Volumes per atom of crystals of space group Cmmm: calculated values

Calculations with PBEsol+D3(BJ)+ATM in GPAW provided the volumes per atom of the 9 crystals of space group Cmmm collected in the following table. The mean atomic mass requires no calculation of the crystal, since it is fixed by the chemical formula.

| crystal | mean atomic mass (u) | volume per atom (Å³) |
|---|---|---|
| TaW | 182.39 | 16.2 |
| WMo | 139.90 | 15.2 |
| NbW | 138.37 | 16.0 |
| TiW | 115.85 | 15.2 |
| NbRu | 96.99 | 15.0 |
| CuPd | 84.98 | 13.0 |
| Ge | 72.63 | 17.8 |
| TiNb | 70.39 | 16.3 |
| TiSi | 37.98 | 13.6 |

Within this table, the volume per atom and the mean atomic mass show no clear relation to each other. Of all the entries, Ge shows the largest volume per atom (17.8 Å³), while CuPd shows the smallest volume per atom (13.0 Å³). TaW and TiNb have nearly the same volume per atom, 16.2 Å³ and 16.3 Å³, yet their mean atomic masses differ clearly, at 182.39 u and 70.39 u.